## Aluminium-doped crystals compared by distance to the site's neighbours and change in volume per atom

Here we compare distance to the site's neighbours and change in volume per atom for 11 aluminium-doped crystals. The values come from calculations with PET-OMat-S, run in UPET.

| crystal | crystal structure | defect | mean distance to neighbours (Å) | change in volume (%) |
|---|---|---|---|---|
| Mg4TeO7 | F-43m | Al-doped, cell of 24 atoms | 1.78 | 1.05 |
| MgZn2O3 | I-4m2 | Al-doped, −2.4% biaxial strain in the (001) plane, cell of 54 atoms | 1.81 | -0.40 |
| KMgF3 | cubic perovskite | Al-doped, cell of 35 atoms | 1.86 | -0.29 |
| Ge3N4 | Fd-3m | Al-doped, cell of 28 atoms | 1.93 | 0.15 |
| Mg4ZnCdO6 | P-3m1 | Al-doped, cell of 48 atoms | 2.00 | 0.11 |
| FeCu2SnS4 | Fmm2 | Al-doped, cell of 32 atoms | 2.30 | -1.89 |
| MgZnCd2Se4 | Cm | Al-doped, cell of 32 atoms | 2.44 | -1.15 |
| Ga3InAs4 | Amm2 | Al-doped, cell of 32 atoms | 2.50 | -0.14 |
| Si5GeSn2 | Pm | Al-doped, cell of 32 atoms | 2.51 | 0.38 |
| GeSn | Imm2 | Al-doped, cell of 30 atoms | 2.53 | -1.63 |
| IrSi | Pnma | Al-doped, cell of 32 atoms | 2.61 | 0.03 |

Of all the crystals here, Al-doped IrSi has the largest distance to the site's neighbours. Its value is 2.61 Å. The smallest distance to the site's neighbours is that of Al-doped Mg4TeO7, 1.78 Å. Change in volume per atom and distance to the site's neighbours do not follow each other in any clear way in this set. Group the crystals by whether they contain oxygen. There are 3 that do, with a mean distance to the site's neighbours of 1.86 Å. The others have a mean of 2.33 Å.